# Calculated net spin moments per atom for crystals of three elements

Below are the calculated net spin moments per atom of 10 crystals of three elements. The calculations used HSE06 as implemented in the unnamed plane-wave code. Structural relaxation was carried out in advance with PBEsol, and the values were calculated for those structures. The mean atomic mass depends only on the formula of a crystal and is therefore not part of the calculated results.

```
crystal    structure  net moment per atom (μB)  mean atomic mass (u)
NaRuO2          R-3m                      0.25                  39.0
Cr2Pd3Pt3       Fmmm                      0.76                 126.1
MnPtTe2         Pmma                      0.95                 126.3
CaRuO3        I4/mcm                      0.40                  37.8
LiErSe2         R-3m                      0.75                  83.0
PrSmO3          P2/m                      1.40                  67.9
MnAlGe        P4/nmm                      1.04                  51.5
TiVO4         Pmc2_1                      0.17                  27.1
MnGa2O4       spinel                      0.00                  36.9
FeSO4           Cmcm                      0.67                  25.3
```

As a rule, though not without exceptions, the net spin moment per atom is larger for crystals whose mean atomic mass is higher. The comparison of NaRuO2 with FeSO4 runs against the tendency: the mean atomic mass of NaRuO2 is higher (39.0 u against 25.3 u), whereas its net spin moment per atom is smaller (0.25 μB against 0.67 μB). Among these crystals, PrSmO3 has the largest net spin moment per atom, 1.40 μB, and MnGa2O4 has the smallest, 0.00 μB. Of the crystals in the table, 6 contain oxygen. Their mean net spin moment per atom is 0.48 μB, against 0.88 μB for the others.